Crystals of space group C2/m that contain palladium: Fermi velocity and formation energy

The table lists Fermi velocity and formation energy for 9 crystals of space group C2/m that contain palladium, calculated with PBE in VASP. The mean atomic mass requires no calculation, only the formula.

| crystal | mean atomic mass (u) | mean Fermi velocity (×10⁵ m/s) | formation energy (eV/atom) |
|---|---|---|---|
| HgPd2Pt | 152 | 3.06 | -0.029 |
| AgHgPd2 | 130 | 5.72 | -0.065 |
| FePd | 81 | 3.71 | -0.047 |
| In2PdPt | 133 | 7.96 | -0.322 |
| Co3Pd | 71 | 2.93 | 0.075 |
| AgAuPd2 | 129 | 5.29 | -0.074 |
| FePd3 | 94 | 3.24 | -0.063 |
| PdPt | 151 | 2.82 | -0.025 |
| Mg2PdPt | 88 | 7.25 | -0.554 |

In most cases a crystal with a higher formation energy has a lower Fermi velocity. AgHgPd2 is an exception: its formation energy is higher than that of AgAuPd2 (-0.065 eV/atom against -0.074 eV/atom), yet its Fermi velocity is higher (5.72 ×10⁵ m/s against 5.29 ×10⁵ m/s). In2PdPt has the highest Fermi velocity (7.96 ×10⁵ m/s), PdPt the lowest Fermi velocity (2.82 ×10⁵ m/s).